**Computed electron affinity, surface energy and mean nearest-neighbour distance across films with (110) faces**

Each row below is one of 8 films with (110) faces, with its electron affinity, surface energy and mean nearest-neighbour distance as calculated by CP2K 2026.2 using PBE+D3(BJ).

```
crystal       crystal structure    film  electron affinity (eV)  surface energy (J/m²)  mean nearest-neighbour distance (Å)
AlAs(110)           zinc blende   4.1 Å                     3.6                  0.813                               2.4113
LiCl(110)             rock salt   5.4 Å                     1.8                  0.638                               2.4764
ZnCdTe2(110)              I-42d   4.5 Å                     3.1                  0.348                               2.6556
InP(110)            zinc blende   8.4 Å                     4.1                  0.799                               2.5467
RbKIBr(110)              P4/mmm  10.6 Å                     1.6                  0.177                               3.4505
Hg2TeSe(110)             Pmc2_1   7.8 Å                     4.4                  0.235                               2.6827
KF(110)               rock salt   9.4 Å                     0.9                  0.567                               2.6105
LiGaO2(110)              P4/mmm   4.2 Å                     4.7                  0.686                               1.9779
```

If you sort by mean nearest-neighbour distance, RbKIBr(110) comes out on top with 3.4505 Å, while LiGaO2(110) sits at the bottom with 1.9779 Å. The mean nearest-neighbour distance mostly runs against the surface energy: when the surface energy is higher, the mean nearest-neighbour distance is usually smaller. The trend does not hold for AlAs(110) and LiGaO2(110). AlAs(110) has a higher surface energy than LiGaO2(110) (0.813 J/m² and 0.686 J/m²). Its mean nearest-neighbour distance of 2.4113 Å is still larger than the 1.9779 Å of LiGaO2(110).